Below are 12 crystals of space group P4/mmm. For each one the table gives the degree of spin polarisation near the Fermi level and formation energy, as calculated with PBEsol in Quantum ESPRESSO.

| crystal | degree of spin polarisation (%) | formation energy (eV/atom) |
|---|---|---|
| La2VAlO6 | 71 | −3.1919 |
| BaRu2Sb2S | 4 | −0.3674 |
| BaFe2SnO6 | 9 | −1.6028 |
| Fe2PdRu | 26 | 0.1704 |
| BaFe2PbO6 | 12 | −1.6295 |
| Sr2CoNiO6 | 76 | −1.7214 |
| Fe5Co4Pd | 56 | −0.0258 |
| MnFe2NiPt2 | 42 | −0.1307 |
| TaCrC2 | 47 | −0.2084 |
| ZrTi2PbO6 | 35 | −2.4246 |
| Ba2TaFeO6 | 51 | −2.6646 |
| V2AlFe3 | 51 | −0.3318 |

The highest formation energy in the table belongs to Fe2PdRu (0.1704 eV/atom). The lowest formation energy belongs to La2VAlO6 (−3.1919 eV/atom). There is no obvious link between degree of spin polarisation near the Fermi level and formation energy among these crystals.